**Results for crystals of space group Cmce: density and mean nearest-neighbour distance**

With PBE in VASP, the density and mean nearest-neighbour distance were calculated for 10 crystals of space group Cmce, and the table collects the results.

```
crystal   density (g/cm³)  mean nearest-neighbour distance (Å)
SnBi                8.998                                3.233
Sr3AlAs3            4.171                                2.789
LaTeO               6.545                                2.576
Ga                  5.704                                2.531
Bi                 10.674                                3.334
Sn                  7.048                                3.247
La2ZnO4             6.694                                2.181
La2PdO4             6.954                                2.243
V2Zn3O8             4.691                                1.806
YBi2                9.122                                3.158
```

- Of the crystals listed, Bi has the highest density, at 10.674 g/cm³, and Sr3AlAs3 the lowest density, at 4.171 g/cm³.
- As a tendency, crystals whose density is higher also have a larger mean nearest-neighbour distance.
- An exception is La2ZnO4: its density is higher than that of Sr3AlAs3 (6.694 g/cm³ against 4.171 g/cm³), yet its mean nearest-neighbour distance is smaller (2.181 Å against 2.789 Å).
- For the 3 crystals that contain bismuth, the density averages 9.598 g/cm³. The remaining crystals average 5.972 g/cm³.
- Nearly equal in density (7.048 g/cm³ and 6.954 g/cm³), Sn and La2PdO4 differ clearly in mean nearest-neighbour distance (3.247 Å and 2.243 Å).